# Change in volume per atom and distance to the site's neighbours, calculated for point defects in crystals that contain beryllium

This table holds calculated change in volume per atom and distance to the site's neighbours for 10 point defects in crystals that contain beryllium. The method was MACE-MPA-0+D3(BJ), and the program was MACE.

| crystal | crystal structure | defect | change in volume (%) | mean distance to neighbours (Å) |
|---|---|---|---|---|
| ZnBeO2 | P3m1 | Al-doped, cell of 36 atoms | -1.384 | 1.773 |
| ZnBe3SeO3 | Pm | Cu-doped, cell of 32 atoms | -0.015 | 2.148 |
| Be3CdO4 | Pm | Ag-doped, cell of 32 atoms | 0.007 | 2.264 |
| BeBr2 | Ibam | 5% Se | 0.322 | 2.154 |
| BeCdGe2P4 | I-4 | Pb-doped, cell of 40 atoms | 1.794 | 2.636 |
| BeCdSeS | R3m | Sb-doped, cell of 28 atoms | 2.118 | 2.363 |
| BeO | wurtzite | P-doped, cell of 72 atoms | 2.542 | 1.944 |
| K2Be2AsP | P-6m2 | Te-doped, cell of 24 atoms | 3.248 | 2.352 |
| Be4TeO7 | F-43m | P-doped, cell of 48 atoms | 3.731 | 1.926 |
| KBe2BO3F2 | R32 | Si-doped, cell of 36 atoms | 4.284 | 1.593 |

In these data, change in volume per atom does not follow distance to the site's neighbours in any clear way. Distance to the site's neighbours ranges from 1.593 Å for Si-doped KBe2BO3F2 to 2.636 Å for Pb-doped BeCdGe2P4.